### Calculated density of states near the Fermi level and maximum atomic spin moment of crystals of space group Fm-3m

Calculations with r2SCAN in the unnamed plane-wave code were carried out for 12 crystals of space group Fm-3m. The table gives the resulting density of states near the Fermi level and maximum atomic spin moment. The geometries were taken from an earlier relaxation carried out with PBEsol.

```
crystal    DOS within 0.2 eV of the Fermi level (states/eV per atom)  max. spin moment of an atom (μB)
CeTl3F6                                                         0.41                             0.775
Ce2AlFeO6                                                       0.74                             0.834
Sc2AlFeO6                                                       0.34                             0.896
Cd2MoSiO6                                                       0.30                             0.967
Rb2OsBr6                                                        0.57                             1.234
Ti3Sn                                                           0.52                             1.247
Fe3Sn                                                           0.80                             2.770
Au7Mo                                                           0.39                             2.808
Nd2AlFeO6                                                       1.72                             3.138
Mn3Ga                                                           0.45                             3.366
MnFeNi6                                                         0.45                             3.466
CrAu7                                                           0.27                             3.883
```

The highest density of states near the Fermi level in the table belongs to Nd2AlFeO6 (1.72 states/eV per atom), the lowest to CrAu7 (0.27 states/eV per atom). The density of states near the Fermi level and the maximum atomic spin moment do not appear to be related in any systematic way here. Dividing the table into the 3 crystals that contain aluminium and the remainder gives mean densities of states near the Fermi level of 0.93 states/eV per atom and 0.46 states/eV per atom, respectively.

Calculations of this kind do not establish whether all of these crystals can be synthesised, and some of them exist only on paper.